# Calculated mean nearest-neighbour distance and bulk modulus of crystals that contain antimony

This table gives calculated values of the mean nearest-neighbour distance and bulk modulus for 10 crystals that contain antimony. The calculations used revPBE+D3(BJ) as implemented in CP2K.

```
crystal           mean nearest-neighbour distance (Å)  bulk modulus (GPa)
InSb (wurtzite)                                2.8256                43.7
AlIn2Sb3 (P3m1)                                2.7280                47.7
InAlSb2 (P-4m2)                                2.6974                50.1
In2SbP (R3m)                                   2.6224                51.6
AlSb (wurtzite)                                2.6421                58.0
AlSb (rock salt)                               2.8194                72.7
AlBSb2 (P-4m2)                                 2.4038                74.2
CuAuSb2 (P-3m1)                                2.6824               103.2
B3SbAs2 (Imm2)                                 2.0794               126.7
B3SbP2 (Imm2)                                  1.9742               149.1
```

- There is a tendency for the bulk modulus to be lower where the mean nearest-neighbour distance is larger.
- One counterexample is AlSb (rock salt), whose mean nearest-neighbour distance of 2.8194 Å is larger than that of InAlSb2 (2.6974 Å), although its bulk modulus, 72.7 GPa, is higher than the 50.1 GPa of InAlSb2.
- The largest mean nearest-neighbour distance in the table belongs to InSb (2.8256 Å), the smallest to B3SbP2 (1.9742 Å).
- For InAlSb2 the mean nearest-neighbour distance is 2.6974 Å and for CuAuSb2 it is 2.6824 Å, almost the same. Their bulk modulus, at 50.1 GPa and 103.2 GPa, is clearly different.